## Maximum gap near the Fermi level and maximum atomic spin moment for a set of point defects in crystals that contain scandium

For 13 point defects in crystals that contain scandium, the following table gives the maximum gap near the Fermi level and maximum atomic spin moment as calculated with HSE06 in the unnamed plane-wave code. We use crystal structures that were relaxed beforehand with PBE.

| crystal | crystal structure | defect | max. gap near the Fermi level (eV) | max. spin moment of an atom (μB) |
|---|---|---|---|---|
| YSc2Al2InN6 | P1 | Sc vacancy (site 2 of 2), cell of 35 atoms | 1.446 | 0.597 |
| ScGaIn2O6 | R3 | Sc vacancy, cell of 39 atoms | 1.534 | 0.629 |
| ScAlN2 | Pmn2_1 | N vacancy (next to 3 Al and 1 Sc), cell of 31 atoms | 1.279 | 0.110 |
| ScAlO3 | R32 | P-doped, cell of 40 atoms | 1.975 | 0.340 |
| ScInO3 | P6_3/mmc | In vacancy, cell of 29 atoms | 3.132 | 0.303 |
| ScTaO4 | C2/c | Sc vacancy, cell of 23 atoms | 2.991 | 0.625 |
| Sc3In2N5 | C2/m | Pb-doped, cell of 30 atoms | 0.993 | 0.157 |
| Sc2O3 | R-3c | 3.57% Pb | 2.657 | 0.160 |
| ScB3O6 | C2 | Pb-doped, cell of 40 atoms | 3.744 | 0.173 |
| Sc2GaN3 | P3m1 | Ga vacancy (site 1 of 2), cell of 35 atoms | 0.904 | 0.650 |
| ScAlMgO4 | R3m | Cd-doped, cell of 28 atoms | 3.961 | 0.347 |
| ScInCdO4 | R3m | In vacancy, cell of 27 atoms | 1.323 | 0.608 |
| ScGa3O6 | Cm | Ga vacancy (site 1 of 3), cell of 29 atoms | 1.976 | 0.777 |

In this table, the maximum atomic spin moment does not follow the maximum gap near the Fermi level in any clear way.